### Table of defect formation energy and maximum gap near the Fermi level for oxygen vacancies

The defect formation energy and maximum gap near the Fermi level given here for 11 oxygen vacancies are results of PBEsol calculations run in Quantum ESPRESSO.

| crystal | crystal structure | defect | defect formation energy (eV) | max. gap near the Fermi level (eV) |
|---|---|---|---|---|
| BaAl2B2O7 | R32 | O vacancy (2-fold site), cell of 47 atoms | 5.5 | 3.502 |
| Zr2HfTiO8 | C222 | O vacancy (next to 1 Hf and 2 Zr), cell of 35 atoms | 6.5 | 2.651 |
| Mg4HfTiO8 | P222_1 | O vacancy (site 2 of 4), cell of 27 atoms | 6.4 | 2.506 |
| Li3TaO4 | I-43m | O vacancy (next to 3 Li and 3 Ta), cell of 31 atoms | 6.0 | 2.270 |
| BaSr4O5 | Immm | O vacancy (site 3 of 3), cell of 29 atoms | 6.4 | 2.037 |
| Mg2ZnO3 | C2/m | O vacancy (next to 3 Mg and 3 Zn), −1% biaxial strain in the (11-20) plane, cell of 23 atoms | 5.3 | 1.984 |
| Mg5ZnO6 | Cmmm | O vacancy (site 2 of 4), cell of 23 atoms | 6.8 | 1.566 |
| HfSnO4 | Cmmm | O vacancy (next to 1 Hf and 2 Sn), +3% biaxial strain in the (001) plane, cell of 23 atoms | 4.2 | 1.013 |
| ZnO | rock salt | O vacancy, cell of 53 atoms | 4.1 | 0.763 |
| MgRh2O4 | spinel | O vacancy, cell of 27 atoms | 3.1 | 0.717 |
| Zn3CdO4 | P3m1 | O vacancy (site 3 of 4), cell of 31 atoms | 3.9 | 0.537 |

As a tendency, the maximum gap near the Fermi level increases with the defect formation energy. An exception appears when the O vacancy in Mg5ZnO6 is compared with the O vacancy in BaAl2B2O7. With a defect formation energy of 6.8 eV against 5.5 eV, the O vacancy in Mg5ZnO6 has the higher defect formation energy, while its maximum gap near the Fermi level (1.566 eV) is smaller than that of the O vacancy in BaAl2B2O7 (3.502 eV). Defect energies are computed for neutral defects. The atoms involved are exchanged with the pure elements.